Computed values for crystals of space group Cmcm: Young's modulus, Debye temperature and Poisson's ratio

Calculations with PET-OMAD-S in UPET give the Young's modulus, Debye temperature and Poisson's ratio for each of the 9 crystals of space group Cmcm in the table.

| crystal | Young's modulus (GPa) | elastic Debye temperature (K) | Poisson's ratio |
|---|---|---|---|
| RbCuS2 | 14 | 144 | 0.368 |
| NaAgS | 37 | 222 | 0.263 |
| CaSn | 56 | 239 | 0.257 |
| CaGe | 84 | 341 | 0.205 |
| Hf3AlN | 206 | 345 | 0.254 |
| LiNbO3 | 69 | 375 | 0.343 |
| Zr3AlN | 189 | 451 | 0.247 |
| CaSi | 98 | 472 | 0.197 |
| NbSi | 212 | 472 | 0.292 |

The highest Young's modulus belongs to NbSi, at 212 GPa. The lowest Young's modulus belongs to RbCuS2, at 14 GPa. On the whole, the Debye temperature and the Young's modulus rise together: where the Debye temperature is higher, the Young's modulus is mostly higher too. Not every pair follows the tendency. CaSi has the higher Debye temperature (472 K, compared with 345 K for Hf3AlN), yet its Young's modulus is lower (98 GPa, compared with 206 GPa). Consider CaSi 98 GPa, CaGe 84 GPa, CaSn 56 GPa. Replacing one element with the next one down its group lowers the Young's modulus at every step. The Debye temperature of CaGe (341 K) is close to that of Hf3AlN (345 K). Their Young's modulus, however, differs clearly, at 84 GPa against 206 GPa.